The table lists density of states near the Fermi level, surface energy and work function for 6 films that contain lutetium, all computed with PBEsol in VASP 6.6.1.

```
crystal         crystal structure    film  DOS within 0.2 eV of the Fermi level (states/eV per atom)  surface energy (J/m²)  work function (eV)
BaLu2Zr(11-20)              P-6m2   6.9 Å                                                       1.44                   0.74               2.648
LuAlNiRe(110)               F-43m   4.4 Å                                                       0.94                   1.28               3.135
LuYMgAl(110)                F-43m  10.2 Å                                                       0.88                   1.22               3.901
LuYAgOs(110)                F-43m   9.7 Å                                                       0.65                   1.41               3.625
Lu2Pd2Pb(100)              P4/mbm   3.8 Å                                                       0.65                   1.36               3.674
LuAuSn(110)          half-Heusler  11.6 Å                                                       0.45                   1.42               4.138
```

- The density of states near the Fermi level and the surface energy tend to move in opposite directions: higher density of states near the Fermi level, lower surface energy.
- LuAlNiRe(110) and LuYMgAl(110) go against this: LuAlNiRe(110) has the higher density of states near the Fermi level (0.94 states/eV per atom vs 0.88 states/eV per atom), yet its surface energy is higher (1.28 J/m² vs 1.22 J/m²).
- The density of states near the Fermi level ranges from 0.45 states/eV per atom for LuAuSn(110) to 1.44 states/eV per atom for BaLu2Zr(11-20).